### Crystals that contain oxygen: density of states near the Fermi level and net spin moment per atom

Listed below are 6 crystals that contain oxygen together with their density of states near the Fermi level and net spin moment per atom. The values come from PBEsol calculations performed in VASP.

| crystal | DOS within 0.2 eV of the Fermi level (states/eV per atom) | net moment per atom (μB) |
|---|---|---|
| Nd2O3 (P-3m1) | 2.505 | 1.200 |
| FeAgPd2O4 (C2/m) | 0.647 | 0.225 |
| MnO (rock salt) | 0.524 | 2.260 |
| LaCrPO (P4/nmm) | 0.369 | 0.526 |
| Ga2NiO4 (I4/mmm) | 0.324 | 0.054 |
| ZnCuO2 (P4/nmm) | 0.308 | 0.177 |

The net spin moments per atom and densities of states near the Fermi level broadly follow each other: where the net spin moment per atom is larger, the density of states near the Fermi level is mostly higher too. A case that does not fit is the comparison of MnO (net spin moment per atom 2.260 μB, density of states near the Fermi level 0.524 states/eV per atom) with Nd2O3 (net spin moment per atom 1.200 μB, density of states near the Fermi level 2.505 states/eV per atom), where the larger net spin moment per atom is accompanied by a lower density of states near the Fermi level. The net spin moment per atom is largest for MnO and smallest for Ga2NiO4, with values of 2.260 μB and 0.054 μB respectively.